The following table presents calculated values of the distance to the site's neighbours and maximum gap near the Fermi level for 7 point defects in crystals that contain selenium. The calculations were performed in CP2K 2026.2 with rev-vdW-DF2.

| crystal | crystal structure | defect | mean distance to neighbours (Å) | max. gap near the Fermi level (eV) |
|---|---|---|---|---|
| HfSeS | P-3m1 | Sb-doped, cell of 24 atoms | 2.762 | 0.225 |
| Sn3Se4S2 | Cm | I-doped, cell of 27 atoms | 3.117 | 0.375 |
| SnPbTeSe | R3m | 14.3% Cl | 3.235 | 0.389 |
| SnSe2 | – | Ga-doped, sheet, cell of 36 atoms | 2.674 | 0.625 |
| W4SeS7 | Pm | 7.14% P | 2.429 | 0.705 |
| InSe | R3m | 7.14% Pd | 2.693 | 0.741 |
| WMoTe2Se2 | P-6m2 | S-doped, cell of 24 atoms | 2.404 | 0.817 |

Of the crystals in the table, SnPbTeSe with 14.3% Cl has the largest distance to the site's neighbours (3.235 Å) and S-doped WMoTe2Se2 the smallest (2.404 Å). Crystals with a larger distance to the site's neighbours tend to have a smaller maximum gap near the Fermi level, although the relation is not strict. SnPbTeSe with 14.3% Cl departs from this tendency: its distance to the site's neighbours is larger than that of Sb-doped HfSeS (3.235 Å against 2.762 Å), yet its maximum gap near the Fermi level is larger (0.389 eV against 0.225 eV). Among the 3 crystals that contain tin, the distance to the site's neighbours averages 3.009 Å, whereas the remaining crystals average 2.572 Å.